### Crystals that contain selenium compared by minimum direct gaps

We take 10 crystals that contain selenium and compare their minimum direct gaps, calculated with BLYP using Quantum ESPRESSO. We used structures already relaxed with PBEsol and did not relax them again. The formula alone gives the mean atomic mass. It does not depend on the calculations.

| crystal | structure | mean atomic mass (u) | minimum direct gap (eV) |
|---|---|---|---|
| Pb4SeS3 | Pm-3m | 125.5 | 0.35 |
| Rb2PtSe2 | Immm | 104.8 | 1.68 |
| NaTaSe3 | R3c | 88.2 | 0.68 |
| Cd2SeS | P-4m2 | 84.0 | 0.76 |
| Ge3SnSe4 | Cm | 81.6 | 0.21 |
| ZnSe | wurtzite | 72.2 | 1.34 |
| Zn4TeSeS2 | P3m1 | 66.5 | 0.28 |
| LiZnPSe4 | I-4 | 59.9 | 2.05 |
| Mn2SeS | R-3m | 55.2 | 0.58 |
| Mg4TeSeS2 | P3m1 | 46.0 | 1.57 |

The largest minimum direct gap belongs to LiZnPSe4, at 2.05 eV, and the smallest minimum direct gap to Ge3SnSe4, at 0.21 eV. There is no clear pattern between mean atomic mass and minimum direct gap across these crystals.

One limit of these calculations is that they do not show whether the crystals can be made. Some of them are purely on paper.